# Calculated volume per atom and lattice parameter b of crystals of space group Pm that contain phosphorus

We calculated the volume per atom and lattice parameter b of 12 crystals of space group Pm that contain phosphorus with PET-OMat-S+D3(BJ) as implemented in UPET, and the table that follows reports the values obtained.

```
crystal	volume per atom (Å³)	b (Å)
Al7GaP4N4	14.8	3.454
As3PSe6	22.7	3.732
Al2Ga2AsP3	20.8	3.891
ScAl4Ga2InP8	21.4	3.906
Al2GaInP4	21.4	3.916
Al2GaInAsP3	22.1	3.963
Al3InAs2P2	22.7	3.997
Sn2AsPCl2	29.2	4.013
AlIn3P4	24.1	4.075
GaIn5P6	24.6	4.110
Al2Ga2Sb2AsP	25.1	4.139
AlIn3SbAsP2	27.0	4.215
```

A general tendency emerges from the data, in that a larger volume per atom is usually found in crystals with a larger lattice parameter b. Not all crystals follow the trend, as Al2GaInP4 and As3PSe6 show. The lattice parameter b is larger for Al2GaInP4 (3.916 Å versus 3.732 Å), but the volume per atom of Al2GaInP4, 21.4 Å³, is smaller than that of As3PSe6, 22.7 Å³. Although the lattice parameter b is almost identical for Al3InAs2P2 (3.997 Å) and Sn2AsPCl2 (4.013 Å), their volume per atom differs markedly, at 22.7 Å³ against 29.2 Å³.